I calculated the maximum atomic spin moment and band gap on the k-point mesh for 19 crystals of space group P1 that contain oxygen with r2SCAN, using VASP 6.6.1, and list the results below. All structures used here had first been relaxed with PBE+U. A gap below 0.1 eV counts as zero. Unlike the other columns, the mean atomic mass is fixed by the formula.

\begin{tabular}{lrrr}
\hline
crystal & max. spin moment of an atom (μB) & gap on the k-point mesh (eV) & mean atomic mass (u) \\
\hline
Y4Mn9O17 & 4.5 & 0.4 & 37.40 \\
Mn3Fe2O6 & 4.5 & 0.0 & 33.86 \\
Ca2Mg2Fe9O17 & 4.1 & 0.0 & 30.11 \\
BaYFe4O7 & 3.9 & 0.0 & 43.20 \\
Mn6CoSbO12 & 3.9 & 0.0 & 35.12 \\
Ti2ZnFeO6 & 3.6 & 0.6 & 31.30 \\
Ta2Fe4O9 & 3.6 & 0.9 & 48.62 \\
MgTi2FeO6 & 3.6 & 0.7 & 27.19 \\
Li14Fe2O9 & 3.5 & 0.8 & 14.11 \\
SrV2Cr2O8 & 3.0 & 0.3 & 32.42 \\
Na2TaCo3O8 & 3.0 & 0.8 & 37.98 \\
Co2Ge4Pb3O14 & 2.9 & 0.9 & 54.52 \\
Ca3Nb2CoO9 & 2.7 & 1.3 & 33.93 \\
Sr5Cr4MoO15 & 2.7 & 0.0 & 39.28 \\
V2InSbO6 & 2.5 & 0.0 & 43.45 \\
BaSr2Cr3O9 & 2.1 & 0.1 & 40.84 \\
Ga4Ni3B3O15 & 1.8 & 0.0 & 29.10 \\
CdNi3O4 & 1.4 & 0.0 & 44.06 \\
SrTi2V2O9 & 1.0 & 0.3 & 30.66 \\
\hline
\end{tabular}

Averaged over the 3 crystals that contain manganese, the maximum atomic spin moment is 4.3 μB. For the rest it is 2.8 μB. I see no clear relation between maximum atomic spin moment and mean atomic mass in this table.